The table below lists the mean nearest-neighbour distance and density of 8 crystals that contain silicon. All values were calculated with PBE in VASP.

| crystal | structure | mean nearest-neighbour distance (Å) | density (g/cm³) |
|---|---|---|---|
| PdRuSiGe | Pmn2_1 | 2.459 | 8.582 |
| W3MoSi8 | Cmmm | 2.609 | 8.838 |
| CoNi2Si3Ge3 | Imm2 | 2.396 | 6.150 |
| IrRuSi2 | Pmn2_1 | 2.443 | 10.481 |
| YAlSi2O7 | C2 | 1.714 | 3.815 |
| VWSi2C4 | P3m1 | 1.926 | 6.153 |
| ZrHfSi4Sn2O16 | P-4m2 | 1.725 | 5.468 |
| Cs4NaLi3Si2O8 | P1 | 2.024 | 4.000 |

The density ranges from 3.815 g/cm³ for YAlSi2O7 to 10.481 g/cm³ for IrRuSi2. In most cases, a higher density goes together with a larger mean nearest-neighbour distance. One exception: IrRuSi2 has a higher density than PdRuSiGe (10.481 g/cm³ against 8.582 g/cm³), while the mean nearest-neighbour distance of IrRuSi2 is smaller (2.443 Å against 2.459 Å). Splitting the table by whether the crystals contain oxygen gives 3 crystals with a mean density of 4.428 g/cm³, and a mean of 8.041 g/cm³ for the rest. With PBE, the calculated volumes are usually slightly too large. The densities are therefore slightly lower than measured.